The table below collects the formation energy, band gap and effective hole mass of 6 crystals that contain beryllium, all of which were calculated at the PBEsol level with ABINIT 10.8.3.

| crystal | structure | formation energy (eV/atom) | band gap (eV) | hole mass (mₑ) |
|---|---|---|---|---|
| Be4TeSe3 | P-43m | -0.660 | 1.85 | 0.32 |
| MgBeSe2 | P3m1 | -0.908 | 2.55 | 0.53 |
| Zn2BeS3 | R3m | -0.885 | 2.79 | 0.50 |
| BeCdSeS | R3m | -0.592 | 1.06 | 0.33 |
| Be6Te5S | Cm | -0.440 | 1.69 | 0.31 |
| ZnBeTeSe | P3m1 | -0.520 | 1.32 | 0.32 |

At one end of the range of effective hole masses stands MgBeSe2 with 0.53 mₑ, at the other Be6Te5S with 0.31 mₑ. Taken together, the entries show the effective hole mass falling as the formation energy grows in most cases, so that a higher formation energy mostly goes with a smaller effective hole mass. One pair that goes against it is BeCdSeS and Be4TeSe3. Although BeCdSeS has the higher formation energy, -0.592 eV/atom compared with -0.660 eV/atom, its effective hole mass of 0.33 mₑ is larger than the 0.32 mₑ of Be4TeSe3.